# Calculated mean nearest-neighbour distance and surface energy of films that contain silver

This table brings together the mean nearest-neighbour distance and surface energy of 14 films that contain silver. The numbers come from calculations with EAM in LAMMPS 22 Jul 2025.

| crystal | crystal structure | film | mean nearest-neighbour distance (Å) | surface energy (J/m²) |
|---|---|---|---|---|
| TaCo2Ag(110) | Heusler | 8.5 Å | 2.5743 | 1.59 |
| Co2CuAg(110) | P4mm | 3.8 Å | 2.4768 | 1.56 |
| Co3Ag(111) | Cu3Au type | 6.4 Å | 2.5480 | 1.48 |
| CoCu2Ag(110) | P4/mmm | 5.7 Å | 2.5275 | 1.39 |
| AgAu2Pt3(100) | C2 | 7.0 Å | 2.7005 | 1.39 |
| CoCuAg2(010) | C2/m | 4.0 Å | 2.5813 | 1.38 |
| CoAg(10-10) | R-3m | 5.5 Å | 2.5542 | 1.31 |
| NiCu2Ag(10-10) | P-3m1 | 4.6 Å | 2.4910 | 1.29 |
| AgAu(11-20) | R-3m | 5.7 Å | 2.7310 | 1.12 |
| AgAu3Pd2(100) | C2/m | 9.3 Å | 2.7593 | 1.10 |
| Al4Ag3(100) | C2/m | 11.4 Å | 2.8198 | 1.06 |
| NiAg3(111) | Cu3Au type | 4.5 Å | 2.6553 | 1.01 |
| Al5Ag(001) | P2/m | 13.9 Å | 2.8296 | 0.98 |
| MgAg3(111) | Cu3Au type | 4.7 Å | 2.8068 | 0.74 |

The highest surface energy belongs to TaCo2Ag(110) and the lowest surface energy to MgAg3(111), with 1.59 J/m² and 0.74 J/m² respectively. There is a general tendency for a higher surface energy to come with a smaller mean nearest-neighbour distance, with some exceptions. Not every crystal fits, though. TaCo2Ag(110) has a surface energy of 1.59 J/m² against 1.29 J/m² for NiCu2Ag(10-10), but its mean nearest-neighbour distance, at 2.5743 Å, is larger than the 2.4910 Å of NiCu2Ag(10-10). AgAu2Pt3(100) and CoAg(10-10) break the pattern as well: AgAu2Pt3(100) has the higher surface energy (1.39 J/m² against 1.31 J/m²), yet its mean nearest-neighbour distance is larger than that of CoAg(10-10) (2.7005 Å against 2.5542 Å). Splitting the table helps here: crystals that contain cobalt (6 of them) average 1.45 J/m² in surface energy, the remaining ones 1.09 J/m².